Longitudinal speed of sound, Debye temperature, mean nearest-neighbour distance and formation energy of crystals of three elements

Below are the longitudinal speed of sound, Debye temperature, mean nearest-neighbour distance and formation energy of 17 crystals of three elements. They were calculated with SevenNet-0+D3(BJ). The program was SevenNet.

| crystal | structure | longitudinal speed of sound (km/s) | elastic Debye temperature (K) | mean nearest-neighbour distance (Å) | formation energy (eV/atom) |
|---|---|---|---|---|---|
| Si5SnN8 | F-43m | 10.259 | 875 | 1.8684 | -0.85 |
| AlInO3 | R3 | 6.860 | 540 | 1.9528 | -2.31 |
| ScGaO3 | C2/m | 6.981 | 528 | 1.8974 | -2.81 |
| MgZr2O5 | Cmcm | 6.994 | 491 | 2.0422 | -3.22 |
| YTaO4 | P2_1 | 5.815 | 456 | 2.0485 | -3.27 |
| Li3Cl2F | I4/mmm | 5.466 | 453 | 2.1316 | -2.26 |
| ZnSnO3 | C2/m | 5.521 | 432 | 1.9868 | -1.64 |
| TiSiO4 | F222 | 6.287 | 325 | 1.6896 | -2.91 |
| BSbO4 | I-4 | 3.917 | 316 | 1.5511 | -1.68 |
| BaSrF4 | Imma | 4.544 | 296 | 2.5702 | -3.95 |
| Be4CdSe5 | I-4m2 | 4.595 | 290 | 2.2673 | -0.71 |
| ScNbAs2 | P-6m2 | 4.941 | 282 | 2.6245 | -0.97 |
| Ga5As4P | R3m | 4.515 | 274 | 2.4232 | -0.33 |
| RbBF4 | Cmcm | 2.818 | 161 | 1.6521 | -3.01 |
| AlIn6Sb7 | R3 | 3.290 | 151 | 2.7774 | -0.04 |
| MgHg3O4 | Pm | 3.513 | 145 | 2.1213 | -0.86 |
| ZnHg2Se3 | C2 | 2.446 | 138 | 2.5182 | -0.29 |

Among these crystals, the longitudinal speed of sound is highest for Si5SnN8 (10.259 km/s). It is lowest for ZnHg2Se3 (2.446 km/s). In most cases, the crystal with the higher longitudinal speed of sound also has the higher Debye temperature. Compare ScNbAs2 with BSbO4. The longitudinal speed of sound is higher for ScNbAs2 (4.941 km/s against 3.917 km/s). The Debye temperature is lower for ScNbAs2 (282 K against 316 K). This runs against the tendency.